## Calculated band gap, electron affinity and ionisation energy for films that contain nitrogen

For 8 films that contain nitrogen, the band gap, electron affinity and ionisation energy given here were computed at the PBEsol+D3(BJ) level using GPAW. Before these calculations, all structures were relaxed with PBEsol.

| crystal | crystal structure | film | band gap (eV) | electron affinity (eV) | ionisation energy (eV) |
|---|---|---|---|---|---|
| In2PN(11-20) | P3m1 | 5.7 Å | 0.601 | 4.6 | 5.2 |
| AlGaPN(11-20) | P3m1 | 7.0 Å | 1.087 | 4.3 | 5.4 |
| Ga2PN(11-20) | P3m1 | 7.0 Å | 1.118 | 4.2 | 5.4 |
| Al2PN(11-20) | R3m | 6.9 Å | 1.327 | 4.0 | 5.3 |
| GaN(110) | zinc blende | 7.9 Å | 1.614 | 4.2 | 5.8 |
| Si3N4(0001) | P6_3/m | 7.3 Å | 1.940 | 3.9 | 5.8 |
| NaLiH4N2(010) | Fdd2 | 10.5 Å | 2.326 | 1.7 | 4.0 |
| AlN(110) | zinc blende | 10.8 Å | 2.591 | 3.1 | 5.6 |

Taken as a whole, the entries with a larger band gap show a smaller electron affinity in most cases. The trend does not hold for GaN(110) and Al2PN(11-20). Although the band gap of GaN(110) is larger (1.614 eV compared with 1.327 eV), its electron affinity of 4.2 eV is larger than the 4.0 eV of Al2PN(11-20). The largest band gap in the table belongs to AlN(110) (2.591 eV), and the smallest to In2PN(11-20) (0.601 eV).